### Table of surface energy and mean nearest-neighbour distance for films with (100) faces

Here are 10 films with (100) faces. The surface energy and mean nearest-neighbour distance in each row come from MEAM calculations run in LAMMPS.

| crystal | crystal structure | film | surface energy (J/m²) | mean nearest-neighbour distance (Å) |
|---|---|---|---|---|
| NiCu2(100) | Immm | 3.7 Å | 1.54 | 2.43 |
| Cu2Pt(100) | I4/mmm | 4.1 Å | 1.68 | 2.46 |
| NiCu5(100) | C2/m | 7.5 Å | 1.44 | 2.47 |
| MnFeNi2(100) | I-4m2 | 7.1 Å | 2.03 | 2.48 |
| Ni3Pt(100) | C2/m | 4.2 Å | 1.62 | 2.48 |
| Cu6Pt(100) | C2/m | 12.9 Å | 1.27 | 2.51 |
| CoPd(100) | Pmmn | 5.3 Å | 2.02 | 2.51 |
| Ni4Pt3(100) | C2/m | 5.3 Å | 2.03 | 2.52 |
| Co2Pd(100) | Immm | 5.2 Å | 2.20 | 2.53 |
| PtMo(100) | Pmma | 6.7 Å | 2.29 | 2.68 |

- Crystals with a higher surface energy mostly have a larger mean nearest-neighbour distance too.
- Compare Cu2Pt(100) and Cu6Pt(100). The surface energy of Cu2Pt(100) is higher, 1.68 J/m² against 1.27 J/m², but its mean nearest-neighbour distance is smaller: 2.46 Å against 2.51 Å.
- The mean nearest-neighbour distance ranges from 2.43 Å for NiCu2(100) up to 2.68 Å for PtMo(100).